The table below lists 9 films with (100) faces with their ionisation energy, band gap and electron affinity. All of these values come from LDA calculations run in SIESTA. These calculations use structures that were relaxed with a different method, PBEsol.

| crystal | crystal structure | film | ionisation energy (eV) | band gap (eV) | electron affinity (eV) |
|---|---|---|---|---|---|
| K3Na2Cl5(100) | Immm | 8.3 Å | 5.72 | 4.29 | 1.4 |
| YAlO3(100) | Pnma | 8.0 Å | 6.57 | 3.49 | 3.1 |
| Si5Sn(100) | I-4m2 | 4.0 Å, H-capped | 4.81 | 1.45 | 3.4 |
| MgGeN2(100) | Pna2_1 | 5.5 Å | 5.04 | 1.55 | 3.5 |
| MgSiO3(100) | C2/m | 5.2 Å | 6.61 | 2.75 | 3.9 |
| LiTaO3(100) | Cmcm | 6.6 Å | 8.10 | 4.15 | 4.0 |
| Ga4InAs5(100) | I-4 | 4.6 Å | 4.83 | 0.51 | 4.3 |
| Cd3Hg2Se5(100) | I-4m2 | 6.5 Å | 5.69 | 1.20 | 4.5 |
| MgCdF4(100) | Cmmm | 13.9 Å | 8.45 | 2.90 | 5.5 |

In general, a higher ionisation energy comes with a larger band gap in this table, with some exceptions. One pair that breaks the pattern is MgCdF4(100) and K3Na2Cl5(100). The ionisation energy of MgCdF4(100) is 8.45 eV and that of K3Na2Cl5(100) is 5.72 eV, yet the band gap of MgCdF4(100), 2.90 eV, is smaller than the 4.29 eV of K3Na2Cl5(100).

Averaged over the 3 crystals that contain oxygen, the ionisation energy is 7.09 eV. Over the remaining crystals it is 5.76 eV. Take K3Na2Cl5(100) and Cd3Hg2Se5(100), with ionisation energy values of 5.72 eV and 5.69 eV. Those are nearly the same, but the band gap comes out as 4.29 eV for K3Na2Cl5(100) and 1.20 eV for Cd3Hg2Se5(100). The ionisation energy spans from 4.81 eV for Si5Sn(100) up to 8.45 eV for MgCdF4(100).